### Calculated surface energy and density of states near the Fermi level of films that contain silicon

Given below: surface energy and density of states near the Fermi level of 12 films that contain silicon. All values were calculated with LDA, using VASP.

| crystal | crystal structure | film | surface energy (J/m²) | DOS within 0.2 eV of the Fermi level (states/eV per atom) |
|---|---|---|---|---|
| Pd2Si(10-10) | P-62m | 11.1 Å | 1.9 | 0.3 |
| TiSi2(001) | Cmcm | 8.8 Å | 1.9 | 0.3 |
| NiSi(001) | Pnma | 10.9 Å | 2.2 | 0.4 |
| TiTaSi4(100) | Pmma | 7.1 Å | 1.8 | 0.4 |
| Co2NiSi6(11-20) | P-3m1 | 3.8 Å | 1.9 | 0.5 |
| Pt2SiGe(010) | Pmc2_1 | 6.0 Å | 2.0 | 0.5 |
| Hf2Si(101) | I4/mcm | 10.0 Å | 2.5 | 0.7 |
| W3Si4Ge2(010) | C2/m | 6.8 Å | 2.4 | 0.7 |
| WSi2(110) | I4/mmm | 4.5 Å | 2.6 | 0.7 |
| Ta2Si(101) | I4/mcm | 5.8 Å | 2.9 | 0.8 |
| TiSi(010) | Pnma | 3.6 Å | 2.3 | 0.9 |
| MnCo2Si(110) | Heusler | 3.9 Å | 2.6 | 1.0 |

The surface energy is highest for Ta2Si(101) (2.9 J/m²) and lowest for TiTaSi4(100) (1.8 J/m²). The surface energy tends to be higher where the density of states near the Fermi level is higher. TiSi(010) and WSi2(110) go against this. TiSi(010) has the higher density of states near the Fermi level (0.9 states/eV per atom against 0.7 states/eV per atom), yet its surface energy is lower: 2.3 J/m² against 2.6 J/m². The tendency fails for TiTaSi4(100) and Pd2Si(10-10) too: with 0.4 states/eV per atom against 0.3 states/eV per atom, TiTaSi4(100) has the higher density of states near the Fermi level, but with 1.8 J/m² against 1.9 J/m², its surface energy is lower than that of Pd2Si(10-10).